The mean nearest-neighbour distance and formation energy of crystals that contain copper

The table lists the mean nearest-neighbour distance and formation energy of 17 crystals that contain copper. The values were calculated with PET-OMat-S in UPET.

| crystal | mean nearest-neighbour distance (Å) | formation energy (eV/atom) |
|---|---|---|
| Cu2C (antifluorite) | 2.1534 | 0.886 |
| CuSi2 (I4/mcm) | 2.4545 | 0.252 |
| GaInCu2Se4 (I-4) | 2.4655 | -0.451 |
| Al4Ni5Cu7 (P-43m) | 2.4713 | -0.295 |
| Ni3Cu (Cmmm) | 2.4867 | 0.024 |
| Al8CoCuRh2 (Cmmm) | 2.4987 | -0.459 |
| Co3Cu3Bi2 (Amm2) | 2.5461 | 0.333 |
| Al7Ni2Cu3Ru2 (P4mm) | 2.5477 | -0.483 |
| Cu5Br2Cl3 (Immm) | 2.5607 | -0.281 |
| Cu3Pt (Pmmm) | 2.5714 | -0.101 |
| MgCu2 (I4/mmm) | 2.5798 | -0.058 |
| AlCu (R-3m) | 2.6021 | -0.135 |
| CoCu2Sn (Heusler) | 2.6236 | 0.189 |
| SrCu2As2 (I4/mmm) | 2.6483 | -0.512 |
| ZrCu (Cm) | 2.6641 | -0.145 |
| TiCuAg2 (P3m1) | 2.7381 | 0.069 |
| GaCuTe2 (P4/mmm) | 2.8236 | -0.072 |

No clear link between the formation energy and the mean nearest-neighbour distance appears in these data.

These calculations do not tell whether each crystal can be made. Some are known only on paper.